Using UPET with PET-OMat-S, the volume per atom and density were calculated for 12 crystals that contain platinum. The table below shows what came out. The mean atomic mass in the table comes from the formula of each crystal, not from the calculations.

```
crystal,mean atomic mass (u),volume per atom (Å³),density (g/cm³)
Fe2Co6Ni6PdPt (I-42m),69.93,11.553,10.05
Al2GaCo2Pt (Cmmm),72.77,12.890,9.38
Co3PtSi4 (R3),60.53,11.807,8.51
Ni4PtSi10 (Immm),47.38,13.942,5.64
Pd5Pt3Mo4 (C2),125.10,15.197,13.67
Fe5Ni4Pt3 (Pm),91.60,12.557,12.11
Pt3Rh (Cu3Au type),172.04,15.212,18.78
Au5Pt3 (P4mm),196.26,16.971,19.20
Pt5Rh3 (I4/mmm),160.52,15.005,17.76
Ni3Pt (Cmmm),92.79,12.187,12.64
InTlPt10AsP (Pmm2),169.71,16.660,16.92
Al4NiCu2Pt (Pmmm),61.10,13.352,7.60
```

Among these crystals, the volume per atom is largest for Au5Pt3, where it reaches 16.971 Å³. It is smallest for Fe2Co6Ni6PdPt, at 11.553 Å³. The volume per atom and the mean atomic mass tend to go together here. In most cases, a crystal whose volume per atom is larger also has a mean atomic mass that is higher, although there can be exceptions. We can see an exception when we compare Ni4PtSi10 with Ni3Pt. Ni4PtSi10 has the larger volume per atom (13.942 Å³ against 12.187 Å³), and yet its mean atomic mass of 47.38 u is lower than the 92.79 u of Ni3Pt. The 3 crystals that contain cobalt have a mean volume per atom of 12.083 Å³, while the rest have a mean of 14.565 Å³.

One point to remember is that some of these crystals exist only on paper. Calculations of this kind do not show whether they can all be made.